## Net spin moment per atom, volume per atom and formation energy of crystals that contain gold

Calculations with PBE+U in VASP provide the net spin moment per atom, volume per atom and formation energy of the 9 crystals that contain gold compiled below. The mean atomic mass follows from the formula alone and was not calculated.

```
crystal,structure,net moment per atom (μB),volume per atom (Å³),formation energy (eV/atom),mean atomic mass (u)
GdAu3Pb6,Cmcm,0.77,28.7,-0.04,199
GdAuSbAs,P4/nmm,0.00,23.0,-0.68,138
Gd3Cu2Au,Fd-3m,3.84,22.4,-0.27,133
Eu12Fe6Au,Im-3,3.92,30.5,0.21,124
GdAu4C4,P4_2/nnm,0.83,19.3,0.59,110
Sr2Gd2Mg9Au7,P-4m2,0.79,23.7,-0.50,104
MnAu2O3,Pmmn,0.00,13.7,-0.77,83
CrAgAuO4,Pnma,0.00,17.0,-1.00,60
Hf2MnAu2F14,C2/m,0.26,15.7,-3.03,56
```

Across the table, net spin moment per atom and formation energy tend to increase together: crystals with a larger net spin moment per atom mostly have a higher formation energy. Comparing Hf2MnAu2F14 with GdAuSbAs gives a counterexample. The net spin moment per atom of Hf2MnAu2F14 (0.26 μB) exceeds that of GdAuSbAs (0.00 μB), while the formation energy of Hf2MnAu2F14 (-3.03 eV/atom) is lower than that of GdAuSbAs (-0.68 eV/atom). The calculations say nothing about whether all of these crystals can be made, and some of them exist only on paper.